## Results for crystals that contain silicon: maximum atomic spin moment, formation energy and degree of spin polarisation near the Fermi level

Calculations with PBEsol in VASP 6.6.1 were made for 6 crystals that contain silicon, and the maximum atomic spin moment, formation energy and degree of spin polarisation near the Fermi level obtained from them are listed below. Unlike the other columns, the mean atomic mass was not calculated but taken from the chemical formula.

| crystal | max. spin moment of an atom (μB) | formation energy (eV/atom) | mean atomic mass (u) | degree of spin polarisation (%) |
|---|---|---|---|---|
| VSi4C5 (Imm2) | 0.83 | -0.06 | 22.33 | 81 |
| Cr3SiP (P-42_1m) | 1.31 | 0.05 | 43.01 | 46 |
| Fe2SiGe (P2_1) | 0.96 | -0.39 | 53.10 | 34 |
| HfTiSi (half-Heusler) | 1.31 | 0.46 | 84.81 | 32 |
| Mn2Ni4AuSi (R-3m) | 3.31 | -0.22 | 71.21 | 27 |
| Co3NiSiGe (P3m1) | 0.40 | -0.36 | 56.03 | 10 |

As a tendency, the mean atomic mass decreased across the table as the degree of spin polarisation near the Fermi level increased. One exception was HfTiSi: its degree of spin polarisation near the Fermi level was higher than that of Co3NiSiGe (32 % against 10 %), yet its mean atomic mass, 84.81 u, was higher than the 56.03 u of Co3NiSiGe. Of all the crystals listed, VSi4C5 had the highest degree of spin polarisation near the Fermi level and Co3NiSiGe the lowest.